We calculated the mean nearest-neighbour distances of 15 crystals that contain gallium with PBE as implemented in VASP, and the table that follows reports the values obtained. The mean atomic mass in the table is not a result of the calculations but follows directly from the chemical formula.

| crystal | mean nearest-neighbour distance (Å) | mean atomic mass (u) |
|---|---|---|
| Hf2Ga (I4/mcm) | 2.7912 | 142.23 |
| Ga5BiSb4 (I-4m2) | 2.7052 | 104.46 |
| Y4AlGaSb6 (Pm) | 2.8693 | 98.57 |
| Al2GaInSb4 (P1) | 2.7136 | 90.69 |
| AlGa5Sb2As4 (P1) | 2.5246 | 76.57 |
| GaAgSeS (Cc) | 2.4113 | 72.16 |
| TaGaC2 (P3m1) | 2.0347 | 68.67 |
| Y4AlGaN6 (P-3m1) | 2.3173 | 44.70 |
| Al2GaIn3Cu6O12 (P-31m) | 1.9227 | 43.39 |
| Al2GaInS6 (Cm) | 2.3296 | 43.09 |
| Al2Ga (Cmcm) | 2.8538 | 41.23 |
| ScAl2Ga2In3O12 (R3) | 1.9706 | 38.74 |
| Al2Ga3N5 (I-4m2) | 1.9370 | 33.32 |
| AlGaO3 (R3) | 1.9032 | 28.94 |
| Al2GaP3O12 (C2) | 1.5805 | 22.70 |

The mean nearest-neighbour distance spans a range from 1.5805 Å for Al2GaP3O12 up to 2.8693 Å for Y4AlGaSb6. Crystals with a higher mean atomic mass tend to have a larger mean nearest-neighbour distance as well, although the trend is not strict. One pair that departs from this trend is GaAgSeS and Al2Ga. Although the mean atomic mass of GaAgSeS is higher (72.16 u compared with 41.23 u), its mean nearest-neighbour distance of 2.4113 Å is smaller than the 2.8538 Å found for Al2Ga.